The following table summarises calculated density and volume per atom for 16 crystals of space group R-3, obtained with PBE in VASP. The mean atomic mass listed in the table is obtained from the formula, not from the calculations.

| crystal | mean atomic mass (u) | density (g/cm³) | volume per atom (Å³) |
|---|---|---|---|
| Na | 22.99 | 1.0 | 39.60 |
| Be | 9.01 | 1.7 | 8.77 |
| Be7S | 11.89 | 1.8 | 11.28 |
| Si6C | 25.79 | 2.5 | 16.94 |
| Al2O3 | 20.39 | 3.7 | 9.20 |
| Zr2HfS6 | 61.48 | 4.0 | 25.65 |
| SnH | 59.86 | 4.1 | 24.03 |
| SiGe6 | 66.27 | 4.7 | 23.31 |
| HfSn2Se6 | 98.86 | 5.3 | 30.91 |
| Te | 127.60 | 5.7 | 36.99 |
| Zr | 91.22 | 6.1 | 24.78 |
| PdPt2Se6 | 107.82 | 7.1 | 25.36 |
| ZrHfSe3 | 101.33 | 7.1 | 23.59 |
| AlCu6 | 58.32 | 7.8 | 12.34 |
| HfTaN3 | 80.29 | 10.9 | 12.19 |
| W6Cl | 162.64 | 16.5 | 16.40 |

The density ranges from 1.0 g/cm³ for Na to 16.5 g/cm³ for W6Cl. Sorting the crystals by mean atomic mass reveals a general tendency for the density to be higher where the mean atomic mass is higher. Comparing HfSn2Se6 with AlCu6 shows a departure from the tendency: HfSn2Se6 has the higher mean atomic mass (98.86 u versus 58.32 u) but the lower density (5.3 g/cm³ versus 7.8 g/cm³). The heavier atoms of HfSn2Se6 would by themselves make it denser than AlCu6. They are, however, spread over more room (30.91 Å³ per atom against 12.34 Å³), and this more than compensates, so that HfSn2Se6 ends up with the lower density. The same kind of departure appears for Te and HfTaN3. The mean atomic mass is higher for Te than for HfTaN3 (127.60 u and 80.29 u), and yet the density of Te is lower (5.7 g/cm³, compared with 10.9 g/cm³). Te is less dense than HfTaN3 even though its atoms are heavier. The reason is that they take up more room, with a volume per atom of 36.99 Å³ against 12.19 Å³. Since density is the mean atomic mass divided by the volume per atom, the extra room more than offsets the extra mass.

Because PBE usually gives slightly larger volumes than measured, the densities it yields are slightly too low.